For 6 crystals that contain silver, the densities of states near the Fermi level were calculated with BLYP in Quantum ESPRESSO. The values are collected in the following table. Before these calculations, all structures were relaxed with PBE. The mean atomic mass follows from the chemical formula, so it does not depend on the calculations.

```
crystal         DOS within 0.2 eV of the Fermi level (states/eV per atom)  mean atomic mass (u)
CuAg2Bi (P3m1)                                                       0.36                122.07
TiAl2Ag (P3m1)                                                       0.96                 52.43
Ag2PdSn (Pm)                                                         0.40                110.22
SrAg2Hg (Cmcm)                                                       0.39                125.99
Al3Co2Ag2 (Cm)                                                       0.48                 59.22
CuAg2Sn (P3m1)                                                       0.36                 99.50
```

A crystal with a higher density of states near the Fermi level usually has a lower mean atomic mass, with some exceptions. The comparison of SrAg2Hg with CuAg2Sn departs from the trend: the density of states near the Fermi level is 0.39 states/eV per atom for SrAg2Hg and 0.36 states/eV per atom for CuAg2Sn, but the mean atomic mass is 125.99 u and 99.50 u, so SrAg2Hg has the higher value.